### Computed maximum zone-centre phonon frequency without LO shift, electron mean free path at 300 K and product of resistivity and mean free path across crystals that contain aluminium

Calculations with PBEsol in the unnamed plane-wave code give the maximum zone-centre phonon frequency without LO shift, electron mean free path at 300 K and product of resistivity and mean free path of 11 crystals that contain aluminium, collected in the table below.

```
crystal    structure  max. phonon at Γ, no LO shift (cm⁻¹)  electron mean free path at 300 K (nm)  resistivity × mean free path (×10⁻¹⁶ Ω m²)
Ti2AlRu       P4/mmm                                   320                                   2.09                                        11.1
AlAgPtRu       F-43m                                   255                                   3.97                                         7.9
TiAl2Co       P4/mmm                                   362                                   6.52                                         9.8
ZrTaAl2       P4/mmm                                   312                                   7.43                                        11.1
Sc2AlSi2        Immm                                   433                                   8.12                                        14.3
Al2CuRh      Heusler                                   312                                   9.16                                         8.2
Al4Pt         I4/mmm                                   329                                  13.08                                         9.4
Al3CuRu2        Cmmm                                   391                                  14.13                                        15.6
Al3Ni2Ru      P4/mmm                                   379                                  15.50                                        11.3
Al3NiPtIr       P4mm                                   403                                  16.02                                        12.8
Al3NiRhRu       P4mm                                   398                                  24.85                                        16.4
```

Looking at product of resistivity and mean free path alone, Al3NiRhRu leads with 16.4 ×10⁻¹⁶ Ω m², and AlAgPtRu trails with 7.9 ×10⁻¹⁶ Ω m². Where the maximum zone-centre phonon frequency without LO shift is higher, the product of resistivity and mean free path is mostly larger too. Al4Pt and ZrTaAl2 go against this tendency. Al4Pt has the higher maximum zone-centre phonon frequency without LO shift (329 cm⁻¹ against 312 cm⁻¹), yet its product of resistivity and mean free path is smaller than that of ZrTaAl2: 9.4 ×10⁻¹⁶ Ω m² compared with 11.1 ×10⁻¹⁶ Ω m². In maximum zone-centre phonon frequency without LO shift, Al3NiPtIr and Al3NiRhRu hardly differ (403 cm⁻¹ and 398 cm⁻¹), yet the product of resistivity and mean free path of Al3NiPtIr is 12.8 ×10⁻¹⁶ Ω m² while that of Al3NiRhRu is 16.4 ×10⁻¹⁶ Ω m².